# Band gap and maximum zone-centre phonon frequency without LO shift across crystals that contain oxygen

I ran BLYP calculations in the unnamed plane-wave code for 6 crystals that contain oxygen. The table gives their band gap and maximum zone-centre phonon frequency without LO shift.

| crystal | structure | band gap (eV) | max. phonon at Γ, no LO shift (cm⁻¹) |
|---|---|---|---|
| MgSiO3 | R-3 | 5.777 | 747.0 |
| ZrHf3O8 | P-42m | 4.418 | 696.5 |
| ZrO2 | I4_1/amd | 3.854 | 584.3 |
| Hf3SnO8 | P-43m | 3.676 | 678.2 |
| LaAgO2 | P6_3/mmc | 2.832 | 574.2 |
| Ca2ZrTiO6 | I4/m | 2.832 | 781.8 |

Maximum zone-centre phonon frequency without LO shift and band gap don't seem to be related here in any clear way. The maximum zone-centre phonon frequency without LO shift ranges from 574.2 cm⁻¹ for LaAgO2 to 781.8 cm⁻¹ for Ca2ZrTiO6.